### Silicon vacancies in crystals that contain germanium and their outward shift of the neighbours and defect formation energy

This table holds the outward shift of the neighbours and defect formation energy of 11 silicon vacancies in crystals that contain germanium. The numbers come from PBEsol calculations run in GPAW 26.7.0.

```
crystal,crystal structure,defect,mean outward shift of neighbours (Å),defect formation energy (eV)
Si4GeSn2C5,P3m1,"Si vacancy (site 1 of 4), cell of 35 atoms",-0.173,-1.1
Si4Ge7Sn,P3m1,"Si vacancy (site 3 of 4), cell of 47 atoms",-0.496,1.5
Si11Ge5,Pm,"Si vacancy (site 1 of 11), cell of 31 atoms",-0.236,2.4
Si5Ge6Sn,Pmm2,"Si vacancy (site 3 of 3), cell of 23 atoms",-0.206,2.5
Si3Ge,P2/m,"Si vacancy (next to 2 Ge and 2 Si), cell of 31 atoms",-0.408,2.7
W3MoSi6Ge2,Pm,"Si vacancy (next to 2 Ge, 3 Si and 5 W), cell of 23 atoms",-0.026,2.7
SiGe,Imm2,"Si vacancy (site 5 of 5), cell of 31 atoms",-0.281,2.7
Si7Ge5,Cm,"Si vacancy (site 5 of 7), cell of 35 atoms",-0.257,2.9
Si7Ge,R3m,"Si vacancy (site 2 of 7), cell of 31 atoms",-0.138,3.1
Si5Ge3,Pmm2,"Si vacancy (site 5 of 5), cell of 31 atoms",-0.246,3.3
Be2SiGeAs4,I-4,"Si vacancy, cell of 39 atoms",-0.232,3.5
```

Knowing the defect formation energy of a crystal in this table does not help you guess its outward shift of the neighbours. Of all crystals in the table, the Si vacancy in Be2SiGeAs4 has the highest defect formation energy (3.5 eV). The Si vacancy in Si4GeSn2C5 has the lowest defect formation energy (-1.1 eV). Defect energies here refer to the pure elements as the source and sink of atoms. The defects are neutral.